### Bulk modulus, longitudinal speed of sound and mean nearest-neighbour distance for a set of crystals that contain zinc

Using PET-MAD-S 1.6 in UPET 0.3.1, we obtained the bulk modulus, longitudinal speed of sound and mean nearest-neighbour distance of 14 crystals that contain zinc. The table shows them.

| crystal | structure | bulk modulus (GPa) | longitudinal speed of sound (km/s) | mean nearest-neighbour distance (Å) |
|---|---|---|---|---|
| RbK3ZnP2 | R3m | 18.34 | 3.59 | 2.8624 |
| Zn3CdTe3S | Pmm2 | 48.18 | 3.77 | 2.5423 |
| Zn4Te2SeS | Cm | 55.27 | 4.15 | 2.4476 |
| Zn4TeSe3 | Amm2 | 56.07 | 4.17 | 2.4788 |
| Zn3Cd3Se2S4 | P3m1 | 60.86 | 4.32 | 2.4289 |
| ZnCu2GeSe4 | Ama2 | 62.58 | 4.23 | 2.4031 |
| Zn6Se5S | Cm | 62.76 | 4.47 | 2.4167 |
| Zn2AlAgSeS3 | Cm | 66.41 | 4.78 | 2.3316 |
| LiZnP | half-Heusler | 66.66 | 6.18 | 2.4724 |
| Zn3CdSeS3 | Cm | 67.02 | 4.70 | 2.3714 |
| LiY2Zn8In | Pmmm | 69.41 | 4.28 | 2.6570 |
| ZnGa8Pt | C222 | 70.98 | 3.54 | 2.5443 |
| ScZnAu | P6_3/mmc | 101.52 | 3.96 | 2.7090 |
| ZnCu6 | R-3m | 127.90 | 4.65 | 2.5337 |

A trend links the two properties. When the longitudinal speed of sound is higher, the mean nearest-neighbour distance is usually smaller. Compare LiZnP with ZnCu2GeSe4. The longitudinal speed of sound of LiZnP is higher, at 6.18 km/s against 4.23 km/s. But its mean nearest-neighbour distance is larger, at 2.4724 Å against 2.4031 Å. The highest longitudinal speed of sound in the table belongs to LiZnP (6.18 km/s). The lowest longitudinal speed of sound belongs to ZnGa8Pt (3.54 km/s).